I used SIESTA with vdW-DF-cx to calculate the work function and density of states near the Fermi level of 18 films with (11-20) faces. The table collects the results. For the structures I relied on a prior relaxation with PBEsol.

```
crystal,crystal structure,film,work function (eV),DOS within 0.2 eV of the Fermi level (states/eV per atom)
NiPt(11-20),WC type,5.4 Å,5.052,1.898
CoNiRu(11-20),P3m1,3.8 Å,4.101,1.649
CoRh(11-20),WC type,3.9 Å,4.220,1.539
TiNb4AlC2(11-20),P-6m2,6.1 Å,3.148,0.893
Ti2SeS(11-20),P-6m2,11.5 Å,3.568,0.761
ZrHfN2(11-20),P-6m2,4.7 Å,3.188,0.630
Ba2AuPtAs2(11-20),P-6m2,8.8 Å,3.174,0.583
TiNiSi4(11-20),R-3m,5.5 Å,4.545,0.578
ZrTiN2(11-20),P-6m2,7.6 Å,3.087,0.549
Ta2AsP(11-20),–,"10 Å, As at the surface",4.206,0.537
Ta6SiAs2P3(11-20),–,"10 Å, Si at the surface",4.190,0.506
Al3Ni(11-20),R-3m,5.6 Å,4.124,0.467
HfWN2(11-20),P-6m2,8.8 Å,3.933,0.454
CrAgTeSe(11-20),R3m,8.6 Å,5.147,0.445
HfTiCN(11-20),R3m,9.4 Å,3.071,0.388
Mn2ZnO6(11-20),P-31m,9.6 Å,6.377,0.370
InAg(11-20),WC type,7.9 Å,3.952,0.327
AlCu(11-20),WC type,9.7 Å,3.959,0.282
```

The work function of Mn2ZnO6(11-20), 6.377 eV, is the largest in the table, and that of HfTiCN(11-20), 3.071 eV, is the smallest. The work function and the density of states near the Fermi level do not appear to be related in any clear way here. A similar work function does not mean a similar density of states near the Fermi level here: NiPt(11-20) (5.052 eV) and CrAgTeSe(11-20) (5.147 eV) have a density of states near the Fermi level of 1.898 states/eV per atom and 0.445 states/eV per atom. Separating out the 4 crystals that contain nitrogen gives a mean work function of 3.320 eV for them and 4.269 eV for the rest.